# Calculated formation energy and mean nearest-neighbour distance of crystals of space group P3m1

The formation energy and mean nearest-neighbour distance listed here for 6 crystals of space group P3m1 are calculated values (N12, VASP). The mean atomic mass is not a calculated result but follows from the formula.

```
crystal      formation energy (eV/atom)  mean atomic mass (u)  mean nearest-neighbour distance (Å)
HgSnPbS3                         -0.220                103.78                                 2.84
Rb2KTaNb2O9                      -2.485                 48.05                                 2.06
Rb2KNb3O9                        -2.452                 42.18                                 2.05
Zr2NbSiC4                         0.080                 43.94                                 2.01
Hf2NbSiC4                         0.026                 65.75                                 2.01
Ti2NbSiC4                         0.030                 33.10                                 1.96
```

The mean nearest-neighbour distance ranges from 1.96 Å for Ti2NbSiC4 to 2.84 Å for HgSnPbS3. Sorting by formation energy roughly reverses the order by mean nearest-neighbour distance, with smaller mean nearest-neighbour distances mostly among crystals of higher formation energy. An exception: HgSnPbS3 has a higher formation energy than Rb2KTaNb2O9 (-0.220 eV/atom against -2.485 eV/atom), yet its mean nearest-neighbour distance is larger (2.84 Å against 2.06 Å).